Results for films that contain zinc: minimum direct gap, ionisation energy and electron affinity

Calculations with HSE06 in VASP 6.6.1 gave the minimum direct gap, ionisation energy and electron affinity of 14 films that contain zinc, which are listed in the table. The crystal structures had been relaxed with PBEsol before these calculations.

| crystal | crystal structure | film | minimum direct gap (eV) | ionisation energy (eV) | electron affinity (eV) |
|---|---|---|---|---|---|
| Mg3ZnO4(010) | C2/m | 4.5 Å | 2.07 | 5.200 | 3.13 |
| MgZnO2(100) | Pmmn | 7.5 Å | 2.12 | 5.702 | 3.58 |
| MgZnHgTe3(11-20) | P3m1 | 6.7 Å | 2.29 | 5.702 | 3.42 |
| Zn2Hg2SeS3(11-20) | – | 8 Å, Se at the surface | 2.38 | 6.333 | 3.96 |
| ZnCd2Te3(11-20) | P3m1 | 9.0 Å | 2.39 | 5.758 | 3.37 |
| Zn3Hg2SeS4(010) | Imm2 | 4.0 Å | 2.44 | 5.785 | 3.34 |
| ZnCdTeSe(11-20) | R3m | 6.4 Å | 2.47 | 5.942 | 3.47 |
| MgZnPI(11-20) | P3m1 | 6.4 Å | 2.50 | 5.696 | 3.21 |
| ZnCdSnO4(010) | – | 10 Å, Zn at the surface | 2.54 | 7.837 | 5.30 |
| Mg2ZnO3(10-10) | P-3m1 | 5.2 Å | 2.72 | 6.618 | 3.89 |
| Zn5TeSeS3(100) | Imm2 | 3.9 Å | 2.77 | 5.579 | 2.80 |
| ZnCdSe2(010) | Cm | 6.2 Å | 2.92 | 6.395 | 3.47 |
| ZnGeN2(010) | Pna2_1 | 6.4 Å | 2.93 | 6.775 | 3.94 |
| MgZn3CdSe5(11-20) | R3m | 8.2 Å | 2.98 | 6.473 | 3.49 |

- The highest ionisation energy in the table belonged to ZnCdSnO4(010) (7.837 eV), the lowest to Mg3ZnO4(010) (5.200 eV).
- Crystals with a higher ionisation energy mostly had a larger electron affinity as well.
- An exception appeared between Zn3Hg2SeS4(010) and MgZnO2(100). The ionisation energy was 5.785 eV for Zn3Hg2SeS4(010) and 5.702 eV for MgZnO2(100), but the electron affinity was 3.34 eV and 3.58 eV, so the electron affinity of Zn3Hg2SeS4(010) was smaller.
- Mg2ZnO3(10-10) and Zn2Hg2SeS3(11-20) did not follow the tendency either. Although Mg2ZnO3(10-10) had the higher ionisation energy, 6.618 eV to 6.333 eV, its electron affinity of 3.89 eV was smaller than the 3.96 eV found for Zn2Hg2SeS3(11-20).